# Calculated defect formation energy, maximum shift of a host atom and outward shift of the neighbours of point defects in crystals that contain gallium

Given below: defect formation energy, maximum shift of a host atom and outward shift of the neighbours of 10 point defects in crystals that contain gallium. All values were calculated with SevenNet-0, using SevenNet 0.13.0.

| crystal | crystal structure | defect | defect formation energy (eV) | max. shift of a host atom (Å) | mean outward shift of neighbours (Å) |
|---|---|---|---|---|---|
| Al3GaO6 | R3 | Al-on-Ga antisite, cell of 40 atoms | -2.95 | 0.1 | -0.054 |
| Ga2InN3 | P3m1 | Ga-on-In antisite (site 1 of 2), cell of 36 atoms | -1.43 | 0.2 | -0.156 |
| GaSb | I-4m2 | Sb vacancy, cell of 31 atoms | 0.43 | 0.4 | -0.025 |
| Ga2SbP | P3m1 | Ga-on-P antisite, cell of 36 atoms | 1.09 | 0.1 | 0.073 |
| AlGa2SbAs2 | Cm | Ga vacancy (site 3 of 4), cell of 23 atoms | 1.82 | 0.4 | -0.233 |
| Ga3InN4 | P3m1 | N vacancy (site 3 of 4), cell of 31 atoms | 2.97 | 0.2 | -0.069 |
| AgGaS2 | I-42d | Ga vacancy, cell of 31 atoms | 3.54 | 0.3 | -0.124 |
| Al2Ga3InN6 | P3m1 | In-on-N antisite (site 1 of 6), cell of 36 atoms | 5.56 | 1.0 | 0.447 |
| AlGa2InO6 | R3 | Ga vacancy (site 2 of 2), cell of 39 atoms | 8.23 | 0.4 | 0.174 |
| MgScGaO4 | R3m | Sc vacancy, cell of 27 atoms | 12.85 | 0.5 | 0.302 |

The highest defect formation energy belongs to the Sc vacancy in MgScGaO4, at 12.85 eV. The lowest belongs to the Al-on-Ga antisite in Al3GaO6, at -2.95 eV. The maximum shift of a host atom tends to be larger where the defect formation energy is higher. The N vacancy in Ga3InN4 and the Sb vacancy in GaSb go against this. The N vacancy in Ga3InN4 has the higher defect formation energy (2.97 eV against 0.43 eV), yet its maximum shift of a host atom is smaller: 0.2 Å against 0.4 Å. Mean defect formation energy: 6.04 eV for the 3 crystals that contain oxygen, 2.00 eV for the rest. Defect energies are given for neutral defects, with atoms exchanged with the pure elements.